# Transverse speed of sound, elastic constant C13, shear modulus and minimum optical phonon frequency across crystals that contain platinum

Below are PET-OMat-S values of transverse speed of sound, elastic constant C13, shear modulus and minimum optical phonon frequency for 16 crystals that contain platinum, obtained with UPET 0.3.1.

| crystal | structure | transverse speed of sound (km/s) | C13 (GPa) | shear modulus (GPa) | min. optical phonon at Γ (cm⁻¹) |
|---|---|---|---|---|---|
| Pt3Ru3W2 | P-6m2 | 2.80 | 186.91 | 138 | 78.8 |
| SrPtSi3 | I4mm | 2.75 | 67.39 | 49 | 117.3 |
| Co3PtSi3Ge | R3 | 2.74 | 137.84 | 68 | 90.7 |
| Fe5Pd4Pt | P4/mmm | 2.68 | 119.00 | 78 | 48.3 |
| CoNiPt | I4mm | 2.66 | 145.34 | 97 | 130.6 |
| Co3Pd2Pt2 | I4/mmm | 2.35 | 156.36 | 75 | 56.9 |
| Al4CoNiPt2 | I4mm | 2.26 | 158.75 | 49 | 85.4 |
| Al2Cu2Pt | R3m | 2.24 | 89.69 | 45 | 62.6 |
| Fe2PdPt5 | I4/mmm | 2.18 | 159.03 | 79 | 53.1 |
| Ta2PtW | P4/mmm | 2.07 | 206.99 | 78 | 68.9 |
| Pt2RhIr | P3m1 | 2.05 | 179.34 | 80 | 49.1 |
| ZnAl3Pt12 | P4/mmm | 2.02 | 177.48 | 70 | 41.7 |
| YAlPt | P-62m | 2.00 | 98.43 | 34 | 78.7 |
| PdPtSn2 | P-3m1 | 1.75 | 79.39 | 33 | 90.3 |
| InPt5Pb | P4/mmm | 1.69 | 122.34 | 47 | 60.3 |
| NiPtTe2 | P-3m1 | 1.57 | 74.90 | 26 | 52.1 |

Elastic constant C13 and shear modulus tend to increase together across the table. Compared with Fe5Pd4Pt, Al4CoNiPt2 has a higher elastic constant C13, 158.75 GPa against 119.00 GPa, but a lower shear modulus, 49 GPa against 78 GPa.